**A table of crystals of space group P-6 with formation energy, maximum atomic spin moment and mean nearest-neighbour distance**

The formation energy, maximum atomic spin moment and mean nearest-neighbour distance below are computed values. We got them with PBEsol in VASP 6.6.1, for 9 crystals of space group P-6. The mean atomic mass is just the formula, worked out. No calculation needed.

```
crystal,formation energy (eV/atom),max. spin moment of an atom (μB),mean nearest-neighbour distance (Å),mean atomic mass (u)
Y6FeCu3,-0.031,1.498,2.77,78
Fe6SiGeSn,-0.115,2.312,2.38,62
Ti3CrMo2N6,-1.087,0.456,1.99,39
Mn3Co3AsP2,-0.563,2.709,2.27,53
Nb3Co3SiGe2,-0.545,0.072,2.44,70
Hf2Co12P7,-0.886,0.612,2.21,61
Hf3Co3Si2Ge,-0.818,0.000,2.49,93
V3Ga3As8,0.127,0.301,2.39,69
Nb3Co3Si2Ge,-0.630,0.264,2.43,65
```

The mean nearest-neighbour distance runs from 1.99 Å for Ti3CrMo2N6 up to 2.77 Å for Y6FeCu3. Now compare the mean atomic mass with the mean nearest-neighbour distance. A higher mean atomic mass mostly comes with a larger mean nearest-neighbour distance. But look at Hf2Co12P7 and Mn3Co3AsP2. Hf2Co12P7 has the higher mean atomic mass, 61 u against 53 u. Yet its mean nearest-neighbour distance is smaller: 2.21 Å against 2.27 Å.